### Table of surface energy and mean nearest-neighbour distance: films with (100) faces

I computed the surface energy and mean nearest-neighbour distance for 10 films with (100) faces with PET-MAD-S 1.6, using UPET 0.3.1, and collect the results in the following table.

```
crystal        crystal structure    film  surface energy (J/m²)  mean nearest-neighbour distance (Å)
Ta2Ga3(100)                 P4/m   9.6 Å                    1.7                                2.673
Al4Cu3(100)                 C2/m   8.8 Å                    1.1                                2.572
CuAu3Sn4(100)               C2/m   5.4 Å                    0.9                                2.663
As2Te3(100)                 C2/m  20.9 Å                    0.1                                2.680
SiO2(100)                 Pna2_1  12.7 Å                    2.2                                1.583
Ga3As2P(100)                Imm2   4.0 Å                    0.6                                2.345
Au4IN(100)                 I-4m2   7.2 Å                   -0.1                                2.174
SrBrF(100)                P4/nmm   4.2 Å                    0.3                                2.654
CaCdF4(100)                 Pmmn   3.9 Å                    0.6                                2.219
ZrTi(100)                   Pmmn   6.1 Å                    1.9                                2.895
```

The mean nearest-neighbour distance is largest for ZrTi(100), with 2.895 Å, and smallest for SiO2(100), with 1.583 Å. Sorting the crystals by mean nearest-neighbour distance does not bring their surface energy into any recognisable order.